For 16 crystals of the NiAs type, the Fermi velocity and density of states near the Fermi level were determined by calculation. The method was PBEsol and the code was Elk. The crystal structures had previously been relaxed with r2SCAN. Values of the mean atomic mass are derived from the formula rather than from the calculations.

| crystal | mean Fermi velocity (×10⁵ m/s) | mean atomic mass (u) | DOS within 0.2 eV of the Fermi level (states/eV per atom) |
|---|---|---|---|
| IrPb | 6.0 | 200 | 0.498 |
| AuSn | 11.5 | 158 | 0.333 |
| PdPb | 7.8 | 157 | 0.537 |
| RhPb | 7.3 | 155 | 0.395 |
| CdTe | 4.4 | 120 | 0.266 |
| NbTe | 3.9 | 110 | 0.504 |
| WP | 6.9 | 107 | 0.374 |
| TaS | 6.1 | 107 | 0.609 |
| ZnTe | 5.2 | 96 | 0.305 |
| GeSn | 9.6 | 96 | 0.543 |
| NbS | 5.1 | 62 | 0.683 |
| ZrS | 3.7 | 62 | 0.412 |
| YS | 4.7 | 60 | 0.549 |
| CoS | 2.9 | 45 | 0.849 |
| VS | 3.5 | 42 | 0.772 |
| TiS | 2.7 | 40 | 0.637 |

A higher mean atomic mass is, for the most part, accompanied by a higher Fermi velocity. IrPb and GeSn run counter to this tendency. The mean atomic mass of IrPb (200 u) exceeds that of GeSn (96 u), whereas the Fermi velocity of IrPb (6.0 ×10⁵ m/s) is lower than that of GeSn (9.6 ×10⁵ m/s). Another deviation concerns NbTe and ZnTe. Although the mean atomic mass of NbTe is higher (110 u versus 96 u), its Fermi velocity is lower (3.9 ×10⁵ m/s versus 5.2 ×10⁵ m/s). The mean atomic mass of AuSn (158 u) is very close to that of RhPb (155 u), whereas their Fermi velocities are distinctly different, at 11.5 ×10⁵ m/s and 7.3 ×10⁵ m/s respectively.